Below are the elastic constant C12, Young's modulus, Grüneisen parameter and Debye temperature of 12 crystals that contain platinum. Each value was computed with PBEsol in Quantum ESPRESSO.

| crystal | structure | C12 (GPa) | Young's modulus (GPa) | Grüneisen parameter at 300 K | elastic Debye temperature (K) |
|---|---|---|---|---|---|
| K2Pt | antifluorite | 10.9 | 21 | 1.16 | 137 |
| Ga2Pt | antifluorite | 119.9 | 65 | 1.71 | 191 |
| In2Pt | antifluorite | 90.0 | 85 | 1.92 | 203 |
| BaPt2 | cubic Laves | 97.8 | 132 | 2.12 | 228 |
| Al2Pt | antifluorite | 114.6 | 113 | 1.53 | 296 |
| NaPt2 | cubic Laves | 104.3 | 198 | 1.79 | 311 |
| TiPtGe | half-Heusler | 140.3 | 172 | 1.57 | 326 |
| ZrPtSi | half-Heusler | 132.8 | 180 | 1.57 | 339 |
| AlPt | P2_13 | 146.0 | 216 | 2.14 | 346 |
| AlCuPt2 | P4/mmm | 157.7 | 250 | 2.27 | 355 |
| PtAs2 | Pa-3 | 72.5 | 231 | 1.45 | 371 |
| TiPtSi | half-Heusler | 146.7 | 195 | 1.53 | 374 |

No crystal in the table exceeds the Debye temperature of TiPtSi, which is 374 K, and none falls below that of K2Pt, which is 137 K. As a rule, a higher Young's modulus goes with a higher Debye temperature, though not in every case. The tendency does not hold for NaPt2 and ZrPtSi. The Young's modulus of NaPt2, 198 GPa, is higher than that of ZrPtSi, 180 GPa, but its Debye temperature, 311 K, is lower than the 339 K of ZrPtSi.